### Calculated effective electron mass and band gap of crystals that contain yttrium

Calculations with PBEsol in FLEUR MaX-R8.1 provided the effective electron mass and band gap of 7 crystals that contain yttrium, which are listed in the table below. The crystal structures used in these calculations had previously been relaxed with PBE. The mean atomic mass follows from the chemical formula, so it does not depend on the calculations.

| crystal | electron mass (mₑ) | band gap (eV) | mean atomic mass (u) |
|---|---|---|---|
| YAlN2 (P4/mmm) | 0.1 | 0.3 | 36.0 |
| YGa2N3 (Immm) | 0.1 | 0.8 | 45.1 |
| YIn2N3 (P-3m1) | 0.1 | 0.7 | 60.1 |
| Y2GaInN4 (P-42m) | 0.2 | 0.4 | 52.3 |
| YTlO3 (R32) | 0.2 | 1.0 | 68.3 |
| YInO3 (R32) | 0.3 | 2.4 | 50.3 |
| YScInN3 (P3m1) | 0.5 | 1.1 | 48.5 |

Among these crystals, YInO3 has the largest band gap, at 2.4 eV, and YAlN2 the smallest, at 0.3 eV. Crystals with a larger effective electron mass tend to have a larger band gap as well. Y2GaInN4 and YGa2N3 run against this tendency. Y2GaInN4 has the larger effective electron mass of the two (0.2 mₑ and 0.1 mₑ), while its band gap is smaller (0.4 eV and 0.8 eV).